Calculated elastic constant C12, elastic constant C11 and density of crystals of four elements

Below are the elastic constant C12, elastic constant C11 and density of 8 crystals of four elements. None of these numbers comes from experiment. They were all calculated in UPET at the PET-OMAD-S level.

```
crystal             C12 (GPa)  C11 (GPa)  density (g/cm³)
ZrW2MoN4 (P3m1)        185.65        527           12.216
AlGa7As6N2 (R3)         55.82        146            5.743
Zr4Al2CN (P-3m1)        71.55        230            5.604
Al2Ga2SbP3 (P3m1)       53.43        114            3.817
K2NaInF6 (Fm-3m)        18.57         85            3.449
Li2NbBiO6 (R-3)         47.85        208            6.097
Li2TaNbO6 (R-3)         49.12        250            6.031
Ti3Mo3P4C2 (P-3m1)     103.14        315            6.185
```

There is a trend here. As the elastic constant C11 goes up, the elastic constant C12 tends to go up too. Expect some exceptions. The trend does not hold for every pair. Compare Li2NbBiO6 with Al2Ga2SbP3. The elastic constant C11 of Li2NbBiO6 is 208 GPa, that of Al2Ga2SbP3 is 114 GPa. But the elastic constant C12 of Li2NbBiO6 is lower, at 47.85 GPa against 53.43 GPa. A further case is Li2TaNbO6 versus AlGa7As6N2. Li2TaNbO6 has the higher elastic constant C11, 250 GPa compared with 146 GPa. Even so, its elastic constant C12 is lower. It comes to 49.12 GPa, while AlGa7As6N2 has 55.82 GPa. Which crystal has the highest elastic constant C12? It is ZrW2MoN4, at 185.65 GPa. The lowest belongs to K2NaInF6, at 18.57 GPa.